### Data brief: band gaps of crystals that contain nitrogen

Below are band gaps of 14 crystals that contain nitrogen. None of the values is measured. They were computed in GPAW with PBE0@PBE. Structure relaxation used a different method: LDA. The mean atomic mass column needs no calculation. The formula alone fixes it.

| crystal | band gap (eV) | mean atomic mass (u) |
|---|---|---|
| In5BN6 (P31m) | 1.8 | 55.75 |
| AlIn5N6 (P31m) | 2.0 | 57.09 |
| InAlN2 (P-6m2) | 2.6 | 42.45 |
| InAlN2 (R3m) | 2.6 | 42.45 |
| AlGaIn2N4 (Cm) | 2.7 | 47.80 |
| Li2TaNbN4 (C2/m) | 2.7 | 42.97 |
| Ga7InN8 (P3m1) | 2.8 | 44.68 |
| InAlN2 (P3m1) | 2.8 | 42.45 |
| GaN (NiAs type) | 3.4 | 41.87 |
| AlGa2N3 (P3m1) | 4.5 | 34.74 |
| Mg2SiGeN4 (Pc) | 5.8 | 25.67 |
| Si2GeN4 (P2_1/m) | 6.1 | 26.40 |
| MgSiN2 (Pna2_1) | 6.4 | 20.10 |
| Si3N4 (P31c) | 6.9 | 20.04 |

The trend is negative. A higher mean atomic mass usually comes with a smaller band gap. Ga7InN8 and InAlN2 (P-6m2) form an exception. Ga7InN8 has a higher mean atomic mass (44.68 u against 42.45 u). Its band gap is larger all the same (2.8 eV against 2.6 eV).